## Calculated surface energy, minimum direct gap and ionisation energy of films that contain strontium

The following table gives calculated values for 9 films that contain strontium: the surface energy, minimum direct gap and ionisation energy, obtained with r2SCAN+rVV10 in the unnamed code.

| crystal | crystal structure | film | surface energy (J/m²) | minimum direct gap (eV) | ionisation energy (eV) |
|---|---|---|---|---|---|
| Sr3SiO(100) | Pnma | 3.5 Å | 0.8 | 0.225 | 2.55 |
| BaSrCa2Sb2O(100) | I4mm | 9.6 Å | 1.0 | 0.414 | 2.62 |
| Sr2Ca2BiSbO(100) | I4mm | 4.8 Å | 0.9 | 0.682 | 3.11 |
| SrCaCu2P2(11-20) | P-3m1 | 8.0 Å | 1.2 | 0.905 | 3.49 |
| SrNiO3(10-10) | P6_3mc | 9.3 Å | 0.9 | 1.866 | 4.50 |
| SrAlGaSe4(101) | P4/nbm | 4.8 Å | 0.4 | 2.962 | 5.80 |
| SrW2O6(010) | C2/m | 13.2 Å | 1.2 | 1.764 | 6.25 |
| SrTa2O6(11-20) | P-31m | 10.6 Å | 1.2 | 4.704 | 8.02 |
| SrGeF6(110) | Fm-3m | 8.9 Å | 0.6 | 5.522 | 8.10 |

With 5.522 eV, the minimum direct gap of SrGeF6(110) is the largest in the table. The minimum direct gap of Sr3SiO(100), 0.225 eV, is the smallest. On the whole, the ionisation energy and the minimum direct gap rise together: where the ionisation energy is higher, the minimum direct gap is mostly larger too. Compare SrW2O6(010) with SrNiO3(10-10): the ionisation energy is higher for SrW2O6(010) (6.25 eV) than for SrNiO3(10-10) (4.50 eV), while the minimum direct gap of SrW2O6(010) (1.764 eV) is smaller than that of SrNiO3(10-10) (1.866 eV). This is an exception to the tendency. If we take only the 3 crystals that contain calcium, the mean minimum direct gap is 0.667 eV. The crystals outside this group give a mean of 2.841 eV.